A comparison of formation energies among crystals of space group Immm

The following table summarises calculated formation energies for 15 crystals of space group Immm, obtained with PBE in VASP. The column for the mean atomic mass requires no calculation, as its values are determined by the chemical formula alone.

| crystal | mean atomic mass (u) | formation energy (eV/atom) |
|---|---|---|
| MoB4 | 27.8 | -0.174 |
| Co4RuSi10 | 41.2 | -0.419 |
| ZrTi2Ta2N5 | 61.9 | -1.394 |
| PrZn6Ni6 | 68.1 | -0.275 |
| Ga6Ni6Sb | 68.6 | -0.244 |
| ErFe10Mo2 | 70.6 | -0.018 |
| Tm3NiB4 | 76.1 | -0.228 |
| Lu3Mn9Ni2 | 81.2 | -0.003 |
| Y6MnCoSn | 85.1 | -0.251 |
| Tm3Ga8Co3 | 88.7 | -0.487 |
| Ho9Fe5Si8 | 90.4 | -0.614 |
| Cs3BrCl2 | 91.6 | -1.955 |
| ErNiGe2 | 92.8 | -0.688 |
| Ta4Al8CuPt3 | 99.3 | -0.224 |
| Er3Co6Sn5 | 103.5 | -0.336 |

Within this set, the formation energy of a crystal gives little indication of its mean atomic mass. Of the crystals listed, Lu3Mn9Ni2 has the highest formation energy (-0.003 eV/atom), while the lowest formation energy belongs to Cs3BrCl2 (-1.955 eV/atom).

It should be kept in mind that such calculations say nothing about whether each of these crystals can be made. Some are known only on paper.